## Crystals of space group Pnma and their calculated quasiparticle mass enhancement, Sommerfeld coefficient and maximum instantaneous d-shell moment

Calculations with PBEsol+DMFT in w2dynamics 1.1.5 on the bands of Quantum ESPRESSO 7.5 give the quasiparticle mass enhancement, Sommerfeld coefficient and maximum instantaneous d-shell moment for the 11 crystals of space group Pnma in the table below. We did not relax the structures with the same method: that step had already been done with r2SCAN. DMFT describes the paramagnet at 600 K. The mean atomic mass is not a result of the calculations. It follows directly from the formula of each crystal.

```
crystal  mass enhancement  Sommerfeld coefficient γ (mJ/(K²·mol of atoms))  max. instantaneous moment of a d shell (μB)  mean atomic mass (u)
PdGe                1.015                                             0.54                                          0.8                 89.53
PdSi                1.012                                             0.55                                          0.8                 67.25
NiSi                1.105                                             0.59                                          1.0                 43.39
LaTiO3              1.791                                             2.44                                          1.3                 46.95
Al2Ru               1.106                                             1.26                                          1.4                 51.68
RuSi                1.148                                             1.91                                          1.4                 64.58
CaVO3               1.692                                             1.81                                          1.6                 27.80
TiSi                1.138                                             0.67                                          1.6                 37.98
TiGe                1.162                                             0.61                                          1.6                 60.25
MoAs                1.143                                             1.47                                          1.8                 85.44
VS                  1.540                                             3.82                                          1.9                 41.50
```

There is a tendency for the Sommerfeld coefficient and the quasiparticle mass enhancement to rise together: crystals with a larger Sommerfeld coefficient usually have a larger quasiparticle mass enhancement. One exception: Al2Ru has a larger Sommerfeld coefficient than TiGe (1.26 mJ/(K²·mol of atoms) against 0.61 mJ/(K²·mol of atoms)), while its quasiparticle mass enhancement is smaller (1.106 against 1.162).

The mean quasiparticle mass enhancement is 1.101 for the 4 crystals that contain silicon and 1.350 for all the others. The quasiparticle mass enhancement ranges from 1.012 for PdSi up to 1.791 for LaTiO3.